This exercise uses calculated data for 10 crystals of space group P-3m1. The table gives band gaps, obtained with HSEsol in VASP. The geometries used here come from an earlier relaxation with PBE+D3(BJ). Note on the mass column: it comes from the formula alone, not from the calculations.

```
crystal   band gap (eV)  mean atomic mass (u)
GaInS2            1.822                  62.2
Ga2SeS            1.943                  62.6
WMoS4             1.309                  68.0
Sn2SeS3           1.750                  68.8
AlB2Sb3           0.000                  69.0
WSnS4             0.187                  71.8
PtSnS4            1.177                  73.7
GaInSe2           1.116                  85.6
GeSn3Se8          0.635                  88.4
HfSnSe4           0.850                 102.2
```

The mean atomic mass and the band gap are roughly opposed here. A higher mean atomic mass generally comes with a smaller band gap. An exception to the trend: GaInSe2 has a higher mean atomic mass than AlB2Sb3 (85.6 u against 69.0 u), but a larger band gap (1.116 eV against 0.000 eV).

We find the same kind of exception for HfSnSe4 and WSnS4. Here HfSnSe4 has the higher mean atomic mass, 102.2 u compared with 71.8 u. Its band gap should then follow the tendency. Instead, the band gap of HfSnSe4 is larger, at 0.850 eV compared with 0.187 eV for WSnS4. The largest band gap in the table belongs to Ga2SeS, at 1.943 eV. The smallest belongs to AlB2Sb3, at 0.000 eV.